**Progress table: densities of crystals of space group P-4m2**

In this round I calculated densities for 15 crystals of space group P-4m2 using VASP 6.6.1 with PBE+U, and I list the values here. The mean atomic mass in the table is not a calculated result. It follows directly from the formula of each crystal. These results do not establish that all of the crystals can be made. Some of them exist so far only on paper.

| crystal | density (g/cm³) | mean atomic mass (u) |
|---|---|---|
| Y2NiPtSb2 | 8.25 | 112.52 |
| Cd2TeS | 5.16 | 96.12 |
| MgMnTe2 | 4.06 | 83.61 |
| CsHfCuN2 | 6.74 | 80.59 |
| Zn2TeS | 4.97 | 72.60 |
| RbHfCuN2 | 6.29 | 71.10 |
| CdZnS2 | 4.42 | 60.48 |
| MgMnSe2 | 3.65 | 59.30 |
| ZnSnO2 | 5.83 | 54.02 |
| ZnCdO2 | 6.15 | 52.45 |
| Mg2TeS | 3.06 | 52.07 |
| Si2GeSnO8 | 2.47 | 31.29 |
| MgZnO2 | 4.23 | 30.42 |
| TiSi2SnO8 | 2.20 | 29.23 |
| Si2SnCO8 | 2.49 | 26.24 |

I see a general tendency for a higher density to go with a higher mean atomic mass. The trend does not hold for ZnCdO2 and MgMnTe2. Although the density of ZnCdO2 is higher (6.15 g/cm³ compared with 4.06 g/cm³), its mean atomic mass of 52.45 u is lower than the 83.61 u of MgMnTe2. Density is the mean atomic mass divided by the volume per atom. The atoms of MgMnTe2 are heavier than those of ZnCdO2, but its volume per atom is 34.186 Å³ against 14.160 Å³, and this is why MgMnTe2 ends up the less dense of the two.